Calculated lattice parameter b, density and lattice parameter a of crystals of space group Cmmm that contain carbon

For 6 crystals of space group Cmmm that contain carbon, we calculated lattice parameter b, density and lattice parameter a with LDA in VASP. The results are in the table.

| crystal | b (Å) | density (g/cm³) | a (Å) |
|---|---|---|---|
| Zr4CN3 | 9.1191 | 7.329 | 6.452 |
| Hf4CN3 | 8.9826 | 14.048 | 6.356 |
| Cr4CN3 | 8.0347 | 6.720 | 5.693 |
| Ti4CN3 | 8.4061 | 5.495 | 5.947 |
| Nb8C5N | 8.7839 | 8.013 | 6.208 |
| TiTa2NbC4 | 8.7826 | 10.808 | 6.208 |

Across the table, the lattice parameter a ranges from 5.693 Å for Cr4CN3 to 6.452 Å for Zr4CN3. The lattice parameter a and the lattice parameter b mostly go together: a larger lattice parameter a usually means a larger lattice parameter b.